### Computed density, maximum zone-centre phonon frequency without LO shift, formation energy and band gap of crystals that contain oxygen

For each of 9 crystals that contain oxygen, the table gives the density, maximum zone-centre phonon frequency without LO shift, formation energy and band gap as calculated with r2SCAN in the unnamed plane-wave code.

| crystal | structure | density (g/cm³) | max. phonon at Γ, no LO shift (cm⁻¹) | formation energy (eV/atom) | band gap (eV) |
|---|---|---|---|---|---|
| NiAuO2 | R-3m | 10.5 | 594 | -0.780 | 0.00 |
| CsO2 | I4/mmm | 4.0 | 1208 | -0.818 | 0.00 |
| Bi2SeO2 | I4/mmm | 9.4 | 434 | -1.047 | 0.83 |
| MgTeH2O5 | C2/c | 3.6 | 3336 | -1.432 | 3.22 |
| Ba2SrRuO6 | R-3 | 6.0 | 738 | -2.348 | 0.00 |
| HfSiGe2O8 | Pmmm | 6.7 | 932 | -2.400 | 2.22 |
| ZrHfPb2O6 | P4/mmm | 9.1 | 762 | -2.690 | 2.88 |
| Al2O3 | R-3c | 4.0 | 758 | -3.311 | 7.14 |
| LaAlO3 | R-3c | 6.5 | 767 | -3.620 | 4.38 |

The formation energy and the band gap tend to move in opposite directions in this set. Bi2SeO2 does not follow this: its formation energy is higher than that of Ba2SrRuO6 (-1.047 eV/atom against -2.348 eV/atom), yet its band gap is larger (0.83 eV against 0.00 eV). I note that some of these crystals exist only on paper, and the calculations do not tell whether they can be made.